Each row of the table below is one of 7 films with (10-10) faces. The columns give the surface energy and mean nearest-neighbour distance, which we calculated with SevenNet-l3i5 in SevenNet.

```
crystal,crystal structure,film,surface energy (J/m²),mean nearest-neighbour distance (Å)
NbN(10-10),NiAs type,7.8 Å,1.972,2.1913
CrMo3N4(10-10),P-3m1,9.7 Å,1.843,2.0894
NbFe2(10-10),P6_3/mmc,8.1 Å,1.841,2.4416
LaYO3(10-10),R32,3.5 Å,0.600,2.1867
BaCa2F6(10-10),P-3m1,14.0 Å,0.489,2.3388
AlInAs2(10-10),P-3m1,6.7 Å,0.406,2.6643
CdTe(10-10),P3_221,5.3 Å,0.173,2.8636
```

Looking down the mean nearest-neighbour distance column, we found the largest value for CdTe(10-10) (2.8636 Å) and the smallest for CrMo3N4(10-10) (2.0894 Å). Next we compared the mean nearest-neighbour distance with the surface energy. Crystals with a larger mean nearest-neighbour distance mostly had a lower surface energy, though not in every case. Not all crystals followed this. Compared with CrMo3N4(10-10), NbN(10-10) had a larger mean nearest-neighbour distance, 2.1913 Å against 2.0894 Å, and still a higher surface energy, 1.972 J/m² against 1.843 J/m².